Crystals that contain platinum: densities of states near the Fermi level

The table lists the densities of states near the Fermi level of 12 crystals that contain platinum, calculated with LAK in VASP 6.6.1. The crystal structures were relaxed beforehand with PBEsol. The mean atomic mass is not a calculated result. It follows from the formula.

| crystal | structure | mean atomic mass (u) | DOS within 0.2 eV of the Fermi level (states/eV per atom) |
|---|---|---|---|
| Y2PtSnO6 | R-3 | 58.8 | 0.57 |
| PdPtSi2 | P2_1/m | 89.4 | 0.22 |
| MgCdPt4 | P-6 | 152.8 | 0.44 |
| PtIrO4 | Cmmm | 75.2 | 0.61 |
| CaZrPt6B | P4mm | 145.8 | 0.25 |
| Al4Pt3Ir | R3 | 110.7 | 0.43 |
| PdPtRuSi3 | P4mm | 81.1 | 0.35 |
| AlPtMo6 | Pm-3 | 99.7 | 0.49 |
| CoPd2PtSi4 | Pm | 72.4 | 0.22 |
| Cu2AgPt | P2/m | 107.5 | 0.30 |
| NiPdPtSi | Pmc2_1 | 97.1 | 0.50 |
| CoCuPt | P3m1 | 105.9 | 0.67 |

In this table, mean atomic mass and density of states near the Fermi level show no clear relation. Of the crystals, 4 contain silicon. Their mean density of states near the Fermi level is 0.32 states/eV per atom, against 0.47 states/eV per atom for the others.